### Crystals that contain hafnium: calculated volume per atom, minimum direct gap and density

For 6 crystals that contain hafnium, the table gives the volume per atom, minimum direct gap and density. These values come from calculations with optB86b-vdW, carried out in VASP 6.6.1. Unlike the other columns, the mean atomic mass needs no calculation beyond the chemical formula.

| crystal | structure | mean atomic mass (u) | volume per atom (Å³) | minimum direct gap (eV) | density (g/cm³) |
|---|---|---|---|---|---|
| HfSiO4 | F-43m | 45.1 | 23.199 | 4.6 | 3.2 |
| Hf3Se2S4 | P-3m1 | 91.3 | 22.958 | 1.3 | 6.6 |
| HfPtS4 | P2/m | 83.6 | 20.341 | 0.9 | 6.8 |
| HfSn3O8 | Cmmm | 55.2 | 11.006 | 1.0 | 8.3 |
| HfPbO3 | P4mm | 86.7 | 14.211 | 2.6 | 10.1 |
| HfO2 | Pca2_1 | 70.2 | 11.046 | 4.6 | 10.5 |

As a rule, though not a strict one, the crystals with a higher density are those with a smaller volume per atom. The tendency does not always hold. For HfPbO3 the density is 10.1 g/cm³, for HfSn3O8 it is 8.3 g/cm³. The volume per atom of HfPbO3 is 14.211 Å³, which is larger than the 11.006 Å³ of HfSn3O8. That HfPbO3 is denser than HfSn3O8 despite its larger volume per atom follows from its heavier atoms. The mean atomic mass is 86.7 u for HfPbO3 and 55.2 u for HfSn3O8, and since density is mean atomic mass divided by volume per atom, this accounts for the difference. No crystal in the table exceeds HfSiO4 in volume per atom, which reaches 23.199 Å³ there, and none falls below HfSn3O8, at 11.006 Å³.